This table holds calculated values, not measured ones: the entropy at 298 K, effective hole mass and band gap of 10 crystals of three elements, obtained with r2SCAN in VASP 6.6.1.

```
crystal   structure  entropy at 298 K (J/(K·mol of atoms))  hole mass (mₑ)  band gap (eV)
Si3SnO8        Cmmm                                     11            1.37            4.3
AlGa3O6          R3                                     14            1.46            4.1
GaBN2         P-4m2                                     10            0.53            3.6
VAlO4          Cmcm                                     14            1.94            3.5
AlInO3          R3c                                     15            2.74            3.1
GeSiC2        P-4m2                                     11            0.40            1.8
AlIn4P5       I-4m2                                     30            0.22            1.5
Sc2AlN3       P-3m1                                     14            0.43            0.8
AlIn4As5      I-4m2                                     37            0.09            0.5
YSc2N3        P-3m1                                     17            0.36            0.4
```

As a tendency, the band gap falls as the entropy at 298 K rises in this table. The tendency does not hold for AlGa3O6 and GeSiC2. The entropy at 298 K of AlGa3O6 is 14 J/(K·mol of atoms) and that of GeSiC2 is 11 J/(K·mol of atoms), but the band gap of AlGa3O6, 4.1 eV, is larger than the 1.8 eV of GeSiC2. The entropy at 298 K ranges from 10 J/(K·mol of atoms) for GaBN2 to 37 J/(K·mol of atoms) for AlIn4As5.